# Computed defect formation energy and outward shift of the neighbours of point defects in crystals that contain magnesium

We calculated defect formation energy and outward shift of the neighbours for 6 point defects in crystals that contain magnesium. The method was PET-OMat-S. The program was UPET. The results are listed below.

| crystal | crystal structure | defect | defect formation energy (eV) | mean outward shift of neighbours (Å) |
|---|---|---|---|---|
| Mg3Zn2O5 | R-3m | Zn vacancy, cell of 39 atoms | 4.7 | 0.09 |
| Mg4SiGe | R-3m | Si vacancy, +1.6% biaxial strain in the (0001) plane, cell of 23 atoms | 1.8 | 0.00 |
| Sr4MgZnN4 | Cmmm | N vacancy (next to 1 Mg), cell of 29 atoms | 0.9 | 0.09 |
| Mg5Cd | C2/m | Cd vacancy, cell of 35 atoms | 0.8 | -0.03 |
| MgAl2 | I4/mmm | Al vacancy, cell of 26 atoms | 0.7 | -0.02 |
| Mg2ZnCdO4 | P3m1 | Mg-on-Cd antisite, cell of 32 atoms | -3.4 | -0.19 |

A higher defect formation energy tends to go with a larger outward shift of the neighbours. Compare the Si vacancy in Mg4SiGe with the N vacancy in Sr4MgZnN4. The defect formation energy of the Si vacancy in Mg4SiGe, 1.8 eV, is higher than the 0.9 eV of the N vacancy in Sr4MgZnN4. The outward shift of the neighbours of the Si vacancy in Mg4SiGe, 0.00 Å, is smaller than the 0.09 Å of the N vacancy in Sr4MgZnN4. This goes against the tendency. The defect formation energy ranges from -3.4 eV for the Mg-on-Cd antisite in Mg2ZnCdO4 to 4.7 eV for the Zn vacancy in Mg3Zn2O5. Defect energies use the pure elements as the reference for exchanged atoms. Every defect is neutral.